Using r2SCAN+D3(BJ) in VASP 6.6.1, the energy above the bulk, layer spacing and mean nearest-neighbour distance were calculated for 9 sheets that contain gallium, and these values make up the table below.

| crystal | form | energy above the bulk (J/m²) | layer spacing (Å) | mean nearest-neighbour distance (Å) |
|---|---|---|---|---|
| NbGaSe2S2 | 2 layers | 0.36 | 5.97 | 2.394 |
| Ga5InSe6 | 2 layers | 0.26 | 8.13 | 2.463 |
| Ga2TeSe | 3 layers | 0.27 | 8.29 | 2.497 |
| Ga2InSe3 | 2 layers | 0.27 | 8.24 | 2.499 |
| Ga3In3Te2Se4 | 2 layers | 0.25 | 8.57 | 2.563 |
| GaIn3Se4 | 2 layers | 0.26 | 8.35 | 2.571 |
| GaIn5Se6 | 2 layers | 0.26 | 8.41 | 2.594 |
| GaTlTeSe | 3 layers | 0.40 | 8.41 | 2.658 |
| GaIn3Te4 | 2 layers | 0.25 | 8.83 | 2.727 |

The layer spacing ranges from 5.97 Å for NbGaSe2S2, which has the smallest layer spacing, up to 8.83 Å for GaIn3Te4, which has the largest layer spacing. There is a tendency in the table for a larger mean nearest-neighbour distance to go together with a larger layer spacing, even if not every crystal fits it. An example that breaks the trend is GaIn5Se6, whose mean nearest-neighbour distance of 2.594 Å is larger than the 2.563 Å of Ga3In3Te2Se4, but whose layer spacing of 8.41 Å is smaller than the 8.57 Å of Ga3In3Te2Se4. The mean layer spacing of the other crystals is 7.56 Å, while the 6 that contain indium reach a mean of 8.42 Å.